The table below lists the net spin moments per atom of 8 crystals that contain calcium, calculated with AM05 in VASP. The structures were not relaxed with the method used for these calculations. They come from an earlier relaxation with PBE. The mean atomic mass column needs no calculation, since it is fixed by the formula of each crystal.

```
crystal,structure,net moment per atom (μB),mean atomic mass (u)
CaFeSO,Cmcm,0.99,36.00
CaCoSO,Cmcm,0.64,36.77
SrCaNbFeO6,F-43m,0.47,37.24
BaCaNbFeO6,F-43m,0.49,42.22
CaNbFePbO6,F-43m,0.48,49.20
CaFe2Se4,I4_1/amd,0.00,66.81
CaCoAgAs2,I-4m2,0.00,71.34
CaFe2Te4,I4_1/amd,0.00,94.60
```

In this set, a larger net spin moment per atom generally comes with a lower mean atomic mass, although the relation is not strict. Compare BaCaNbFeO6 and SrCaNbFeO6. The net spin moment per atom of BaCaNbFeO6 (0.49 μB) is larger than that of SrCaNbFeO6 (0.47 μB), but the mean atomic mass of BaCaNbFeO6 (42.22 u) is higher than that of SrCaNbFeO6 (37.24 u).